Calculations with PET-MAD-S 1.6+D3(BJ), performed in UPET, provide the density and volume per atom of the 12 crystals of space group P3m1 shown below. Unlike the other columns, the mean atomic mass is derived from the formula rather than from the calculations.

| crystal | density (g/cm³) | mean atomic mass (u) | volume per atom (Å³) |
|---|---|---|---|
| Al2InBP4 | 3.26 | 37.9 | 19.312 |
| Mg3CdTeS3 | 3.35 | 51.1 | 25.346 |
| Al4Te2SeS | 3.65 | 59.3 | 26.974 |
| AlIn2P3 | 4.10 | 58.3 | 23.584 |
| Al2GaN3 | 4.31 | 27.6 | 10.634 |
| ZrPI | 4.98 | 83.0 | 27.666 |
| Ga2In2TeSeS2 | 5.01 | 80.0 | 26.524 |
| AlIn2As3 | 5.10 | 80.2 | 26.113 |
| AlIn2Sb3 | 5.29 | 103.7 | 32.540 |
| ZnCd2Te3 | 5.77 | 112.2 | 32.255 |
| YAgTe2 | 6.03 | 113.0 | 31.137 |
| W4Se3S5 | 8.28 | 94.4 | 18.923 |

At 32.540 Å³, AlIn2Sb3 has the largest volume per atom in the table, and Al2GaN3, at 10.634 Å³, has the smallest. In most cases, a crystal with a higher mean atomic mass than another also has the larger volume per atom of the two. The tendency does not hold for W4Se3S5 and Al4Te2SeS: W4Se3S5 has the higher mean atomic mass of the two, 94.4 u against 59.3 u, but its volume per atom, 18.923 Å³, is smaller than that of Al4Te2SeS, 26.974 Å³. For the 5 crystals that contain tellurium, the mean volume per atom comes to 28.447 Å³, whereas the other crystals average 22.682 Å³.